### Results for crystals of space group R-3m that contain sulfur: mean nearest-neighbour distance and formation energy

Below are 7 crystals of space group R-3m that contain sulfur with their mean nearest-neighbour distance and formation energy. All values were calculated with PET-OMat-S+D3(BJ) in UPET.

```
crystal   mean nearest-neighbour distance (Å)  formation energy (eV/atom)
CsPt2S3                                  2.55                      -0.745
As2Te2S                                  2.75                      -0.088
LiScS2                                   2.57                      -1.943
Bi2TeS2                                  2.85                      -0.329
InBi3S6                                  2.72                      -0.514
Bi2S3                                    2.78                      -0.469
PbBi6S10                                 2.80                      -0.491
```

The formation energy is highest for As2Te2S, at -0.088 eV/atom, and lowest for LiScS2, at -1.943 eV/atom. The table suggests that the formation energy tends to be higher in crystals whose mean nearest-neighbour distance is larger, at least as a rule. Take PbBi6S10 and As2Te2S, which do not fit: the mean nearest-neighbour distance of PbBi6S10 is larger (2.80 Å, against 2.75 Å for As2Te2S), whilst its formation energy is lower (-0.491 eV/atom, against -0.088 eV/atom).